# Calculated Debye temperature, longitudinal speed of sound and Poisson's ratio of crystals that contain sulfur

This table contains 10 crystals that contain sulfur. Their Debye temperature, longitudinal speed of sound and Poisson's ratio were computed with PET-OMAD-S in UPET.

```
crystal        structure  elastic Debye temperature (K)  longitudinal speed of sound (km/s)  Poisson's ratio
ZnCd3TeSe2S         Amm2                            195                               3.623           0.3479
HfTiS4                Pc                            334                               4.907           0.2919
CdHg2S3            I-4m2                            172                               3.436           0.3828
Al2S3               R-3c                            550                               7.645           0.2733
Zn3CdS4               Cm                            307                               4.954           0.3251
Mg3Zn2HgSe2S4         Cm                            202                               4.216           0.4024
SrS            rock salt                            325                               5.023           0.2412
Li2In4Bi2SeS3         C2                            163                               3.051           0.3488
Hg5Se4S              R3m                            144                               2.941           0.3778
AlAgS2              P3m1                            303                               5.091           0.3630
```

As a rule, crystals whose Debye temperature is higher have a lower Poisson's ratio. The tendency is not followed by Mg3Zn2HgSe2S4 and Li2In4Bi2SeS3. Although the Debye temperature of Mg3Zn2HgSe2S4 is higher (202 K against 163 K), its Poisson's ratio is higher than that of Li2In4Bi2SeS3 (0.4024 against 0.3488). With 0.4024, the Poisson's ratio of Mg3Zn2HgSe2S4 is the highest in the table. That of SrS, 0.2412, is the lowest. The mean Poisson's ratio is 0.3877 among the 3 crystals that contain mercury and 0.3130 among the others.